## Crystals that contain indium: formation energy, density and maximum zone-centre phonon frequency without LO shift

We tabulate the formation energy, density and maximum zone-centre phonon frequency without LO shift for 8 crystals that contain indium. Every entry was calculated. The method is PBEsol, and the program is the unnamed code. Not all of these crystals are known to be makeable. Calculations like these cannot decide that. Some exist only on paper.

```
crystal     structure  formation energy (eV/atom)  density (g/cm³)  max. phonon at Γ, no LO shift (cm⁻¹)
InB2N3         Cmc2_1                      -0.407              6.0                                1034.5
ScInCu2O4        C2/m                      -1.762              5.5                                 675.6
Be3In           P-6m2                       0.665              4.4                                 598.0
Al2In3SbP4         Cm                      -0.264              4.3                                 420.6
V2In           I4/mmm                       0.015              7.7                                 297.8
InNi2Ag         F-43m                       0.092              9.9                                 202.7
In4NiCu        P4/mmm                      -0.096              8.2                                 195.6
InCuAgPd        F-43m                      -0.176             10.4                                 176.3
```

- The maximum zone-centre phonon frequency without LO shift ranges from 176.3 cm⁻¹ to 1034.5 cm⁻¹. The low end is InCuAgPd. The high end is InB2N3.
- The maximum zone-centre phonon frequency without LO shift mostly falls as the density grows. A few crystals may break this pattern.
- Compare InB2N3 with Al2In3SbP4. The density is higher for InB2N3, at 6.0 g/cm³ against 4.3 g/cm³. The maximum zone-centre phonon frequency without LO shift of InB2N3, 1034.5 cm⁻¹, is nevertheless higher than that of Al2In3SbP4, 420.6 cm⁻¹.